## Computed degree of spin polarisation near the Fermi level, maximum atomic spin moment and density of states near the Fermi level for crystals of space group Cmmm

Listed here are 15 crystals of space group Cmmm with their degree of spin polarisation near the Fermi level, maximum atomic spin moment and density of states near the Fermi level, calculated with LAK in VASP. Structural relaxation had been done with PBE before these calculations. The mean atomic mass is not a calculated result. It follows from the formula.

```
crystal   degree of spin polarisation (%)  mean atomic mass (u)  max. spin moment of an atom (μB)  DOS within 0.2 eV of the Fermi level (states/eV per atom)
FeNiPdPt                               57                   104                             3.364                                                      0.690
Fe2NiPt                                59                    91                             3.169                                                      0.587
FeRu                                   19                    78                             3.160                                                      0.567
Fe4Co3Pt                               60                    74                             3.189                                                      0.630
FeNi2                                  64                    58                             3.148                                                      0.655
Fe5Co3                                 39                    57                             2.897                                                      0.368
Fe5Ni3                                 57                    57                             3.035                                                      0.567
TaCrS2O2                               40                    55                             2.793                                                      0.204
MnWO4                                  56                    50                             4.119                                                      0.233
VWO4                                   73                    50                             1.797                                                      0.268
NbRuO4                                 71                    43                             0.974                                                      0.340
NbVO4                                  93                    35                             1.735                                                      0.359
VCrS2O2                                70                    33                             2.708                                                      0.230
MnCrO4                                100                    28                             2.666                                                      0.204
LiFeH4                                 86                    11                             2.133                                                      0.375
```

Where the degree of spin polarisation near the Fermi level is higher, the mean atomic mass is usually lower. Compare Fe2NiPt and Fe5Co3. The degree of spin polarisation near the Fermi level is 59 % for Fe2NiPt and 39 % for Fe5Co3. The mean atomic mass of Fe2NiPt, 91 u, is nevertheless higher than that of Fe5Co3, 57 u.

With almost equal degrees of spin polarisation near the Fermi level (57 % and 56 %), FeNiPdPt and MnWO4 still differ in mean atomic mass: 104 u against 50 u. The degree of spin polarisation near the Fermi level is highest for MnCrO4 and lowest for FeRu. Averaged over the 3 crystals that contain vanadium, the degree of spin polarisation near the Fermi level is 79 %. The other crystals average 59 %.